# Formation energy and density across crystals of space group Cmmm

The table below lists formation energy and density for 13 crystals of space group Cmmm. All values were calculated with PBEsol in VASP.

```
crystal     formation energy (eV/atom)  density (g/cm³)
Al8CuIr2Ru                     -0.4342              6.4
CaZnO2                         -2.1477              3.8
Fe2CoSn3                       -0.0843              8.7
NbCrO4                         -2.4346              5.4
TlBiI4                         -0.6433              5.5
Ge3SnSe4                       -0.2795              6.0
CaZn3Cu2                       -0.2090              6.3
AgSn3                           0.0612              8.1
Zr2HfN3                        -1.9708              9.6
Ti4Al3Ga                       -0.4425              4.6
La4PdO8                        -2.7815              7.3
Sr3HfTa2O9                     -3.1426              7.9
Zr3PbO8                        -2.8281              6.4
```

The formation energy of AgSn3 is the highest here, 0.0612 eV/atom. The formation energy of Sr3HfTa2O9 is the lowest, -3.1426 eV/atom. Density and formation energy don't seem to be related here in any clear way. CaZn3Cu2 has a density of 6.3 g/cm³ and Zr3PbO8 one of 6.4 g/cm³, nearly the same. The formation energy is -0.2090 eV/atom for CaZn3Cu2 but -2.8281 eV/atom for Zr3PbO8. The mean formation energy is -2.6669 eV/atom for the 5 crystals that contain oxygen. It is -0.5003 eV/atom for all others.